**Computed surface energy and mean nearest-neighbour distance for films that contain zinc**

This table holds surface energy and mean nearest-neighbour distance for 6 films that contain zinc, all calculated in UPET at the PET-OMAD-S level.

```
crystal,crystal structure,film,surface energy (J/m²),mean nearest-neighbour distance (Å)
MgZn2CdO4(010),Amm2,7.9 Å,2.453,1.904
MgZnO2(11-20),R3m,9.8 Å,1.235,1.925
NaYZnN2(100),I4mm,7.1 Å,1.069,1.981
ZnS(10-10),wurtzite,13.1 Å,0.464,2.278
Zn4CdSeS4(11-20),R3m,5.9 Å,0.410,2.305
ZnTe(10-10),wurtzite,7.5 Å,0.277,2.565
```

Mean nearest-neighbour distance is largest for ZnTe(10-10), at 2.565 Å, and smallest for MgZn2CdO4(010), at 1.904 Å. The ranking by mean nearest-neighbour distance is the ranking by surface energy turned around, without exception.